**Computed elastic constant C12 and minimum optical phonon frequency of crystals of three elements**

Below are the elastic constant C12 and minimum optical phonon frequency of 9 crystals of three elements. These were computed, not measured. We used PET-OMat-S as run in UPET 0.3.1.

| crystal | structure | C12 (GPa) | min. optical phonon at Γ (cm⁻¹) |
|---|---|---|---|
| ZrNiSi2 | P4/mmm | 115 | −82 |
| CrMoC2 | R-3m | 152 | −55 |
| YAl8Au4 | I4/mmm | 76 | −29 |
| CoCu4O5 | P3m1 | 119 | 19 |
| InAuBi | half-Heusler | 62 | 78 |
| Ti2Al2Cu | R3m | 95 | 79 |
| Mg2GaTl | F-43m | 44 | 81 |
| LiScTa | P6_3/mmc | 47 | 85 |
| SrCuSb | half-Heusler | 21 | 109 |

A higher minimum optical phonon frequency generally went with a lower elastic constant C12. This was a tendency, not a strict rule. An exception appeared with CrMoC2. Its minimum optical phonon frequency of −55 cm⁻¹ exceeded the −82 cm⁻¹ of ZrNiSi2. Its elastic constant C12 of 152 GPa was nonetheless higher than that of ZrNiSi2, which was 115 GPa. The minimum optical phonon frequency was highest for SrCuSb (109 cm⁻¹) and lowest for ZrNiSi2 (−82 cm⁻¹).

We read the negative entries in the table as imaginary frequencies. Where they appeared, the structure was not stable in this form.